### Crystals of space group P3m1: volume per atom and density

For 10 crystals of space group P3m1, the volume per atom and density were calculated with GFN1-xTB, using tblite 0.8.0. The results are given in the following table. Unlike the other columns, the mean atomic mass was derived from the formula of each crystal rather than calculated.

```
crystal    volume per atom (Å³)  density (g/cm³)  mean atomic mass (u)
Ge5Sn                    25.581              5.2                  80.3
TaSi7C8                  11.601              4.2                  29.6
SiGe4C3                  15.527              4.7                  44.3
Si2Ge3Sn7                29.142              5.2                  92.1
Ga4As3P                  23.637              4.7                  66.8
Si5GeSnC5                13.047              4.2                  32.7
Si12SnC3                 18.023              2.8                  30.7
SiGe3Sn4                 28.092              5.3                  90.1
ScB5N6                    9.989              2.5                  15.3
Ga3SbAs4                 25.258              5.2                  78.8
```

A tendency was apparent for the mean atomic mass to be higher in crystals whose volume per atom was larger. An exception to this tendency was Si12SnC3: its volume per atom was larger than that of SiGe4C3 (18.023 Å³ against 15.527 Å³), yet its mean atomic mass was lower (30.7 u against 44.3 u). Of the crystals in the table, Si2Ge3Sn7 had the largest volume per atom, at 29.142 Å³, and ScB5N6 the smallest, at 9.989 Å³. For the rest of the table the mean volume per atom was 23.616 Å³, whereas for the 4 crystals that contain carbon it was 14.550 Å³.